The table lists 10 crystals of space group I4_1/amd together with their band gaps, as calculated with LDA in VASP. The crystal structures were relaxed beforehand with PBEsol. Unlike the other columns, the mean atomic mass comes straight from the formula rather than from the calculations.

```
crystal,band gap (eV),mean atomic mass (u)
CsReO4,4.338,63.9
LiGaO2,3.336,27.2
TiO2,1.995,26.6
AgCl,1.940,71.7
YInN2,1.308,57.9
CaTi2S4,0.000,37.7
TiNb,0.000,70.4
Ti2N,0.000,36.6
TiV,0.000,49.4
Si,0.000,28.1
```

The mean atomic mass barely separates AgCl from TiNb, at 71.7 u and 70.4 u, while the band gap does, at 1.940 eV and 0.000 eV. Put side by side, the mean atomic mass and band gap values show no clear pattern. Splitting the table, we find a mean band gap of 3.223 eV for the 3 crystals that contain oxygen and 0.464 eV for the others.